# Computed band gaps of crystals of three elements

For 15 crystals of three elements I computed band gaps at the HSE06@PBE level in GPAW 26.7.0. The table gives the values. All structures used here had first been relaxed with r2SCAN. Unlike the other values, the mean atomic mass follows from the formula alone.

<table>
<tr><th>crystal</th><th>structure</th><th>band gap (eV)</th><th>mean atomic mass (u)</th></tr>
<tr><td>CdPbTe2</td><td>I4/mcm</td><td>0.6</td><td>143.7</td></tr>
<tr><td>MgZnSe2</td><td>R-3m</td><td>1.2</td><td>61.9</td></tr>
<tr><td>Zn2TeS</td><td>P3m1</td><td>1.2</td><td>72.6</td></tr>
<tr><td>MgZnTe2</td><td>P3m1</td><td>2.1</td><td>86.2</td></tr>
<tr><td>Sr2In2O5</td><td>Ima2</td><td>2.3</td><td>53.9</td></tr>
<tr><td>BiSeCl</td><td>Pnma</td><td>2.4</td><td>107.8</td></tr>
<tr><td>CsLuSe2</td><td>R-3m</td><td>2.7</td><td>116.5</td></tr>
<tr><td>LiInO2</td><td>I4_1/amd</td><td>3.3</td><td>38.4</td></tr>
<tr><td>Si3C3N8</td><td>Pm</td><td>3.7</td><td>16.6</td></tr>
<tr><td>MgZnS2</td><td>Cm</td><td>3.9</td><td>38.5</td></tr>
<tr><td>Ba3WO6</td><td>Fm-3m</td><td>4.4</td><td>69.2</td></tr>
<tr><td>TaNbO5</td><td>Pmc2_1</td><td>4.6</td><td>50.6</td></tr>
<tr><td>Y3NbO7</td><td>Cmmm</td><td>4.7</td><td>42.9</td></tr>
<tr><td>K2CO3</td><td>P6_3/mmc</td><td>5.3</td><td>23.0</td></tr>
<tr><td>CaZnF4</td><td>I4_1/a</td><td>7.7</td><td>30.2</td></tr>
</table>

The largest band gap in the table belongs to CaZnF4 (7.7 eV), the smallest to CdPbTe2 (0.6 eV). As a rule, the mean atomic mass is lower where the band gap is larger, though not in every case. This does not hold for CsLuSe2 and MgZnSe2. Although CsLuSe2 has the larger band gap (2.7 eV against 1.2 eV), its mean atomic mass of 116.5 u is higher than that of MgZnSe2, 61.9 u. I separated the 3 crystals that contain tellurium from the rest. Their mean band gap is 1.3 eV, that of the rest 3.9 eV.